Crystals of space group I4/mmm that contain oxygen: band gap, volume per atom and formation energy

This table contains 7 crystals of space group I4/mmm that contain oxygen with their band gap, volume per atom and formation energy, calculated with PBEsol in ABINIT.

| crystal | band gap (eV) | volume per atom (Å³) | formation energy (eV/atom) |
|---|---|---|---|
| Rb2K2Br2O | 0.97 | 32.391 | -1.54 |
| Rb2Li2Br2O | 2.05 | 23.520 | -1.57 |
| Ta2O5 | 1.59 | 18.883 | -2.76 |
| SiO2 | 5.53 | 17.544 | -2.86 |
| BaLi2Ta2O7 | 2.23 | 11.931 | -2.86 |
| SrLi2Ta2O7 | 2.21 | 11.704 | -2.89 |
| Li2MgTa2O7 | 2.21 | 11.443 | -2.61 |

Formation energy and band gap tend to move in opposite directions across the table. SiO2 and SrLi2Ta2O7 do not follow this tendency. The formation energy of SiO2 is higher (-2.86 eV/atom vs. -2.89 eV/atom), yet its band gap is larger than that of SrLi2Ta2O7 (5.53 eV vs. 2.21 eV). Among the crystals listed, formation energy is highest for Rb2K2Br2O and lowest for SrLi2Ta2O7, with -1.54 eV/atom and -2.89 eV/atom respectively.

Band gaps calculated with PBEsol are usually smaller than measured ones.